## Crystals of space group Fm-3m compared by band gap, Poisson's ratio and bulk modulus

The values in the following table, the band gap, Poisson's ratio and bulk modulus of 15 crystals of space group Fm-3m, were obtained from r2SCAN calculations in VASP.

```
crystal,band gap (eV),Poisson's ratio,bulk modulus (GPa)
Nb3Ag,0.00,0.41,170.1
Cs2PtF6,3.20,0.32,18.3
Ba2TiMoO6,0.00,0.26,184.4
Ca6SiSnN2,0.00,0.23,60.0
Cs2AgAsBr6,0.98,0.31,27.4
Ba6GeSnO2,0.00,0.22,41.4
MnNi6Sn,0.00,0.30,180.8
Cs2ReCl6,1.89,0.27,13.3
NbAg3,0.00,0.39,140.0
Cs2AgSbBr6,1.11,0.32,25.5
Cs2PdF6,2.71,0.32,18.6
Ca6AuSiN2,0.00,0.23,60.6
Ca6SiGeO2,0.22,0.17,65.2
Li3Pb,0.00,0.23,26.9
Sr6BiAsN2,0.68,0.17,49.9
```

The Poisson's ratio does not follow the band gap in any clear way here. The 4 crystals that contain silver have a mean Poisson's ratio of 0.36, against 0.25 for the others.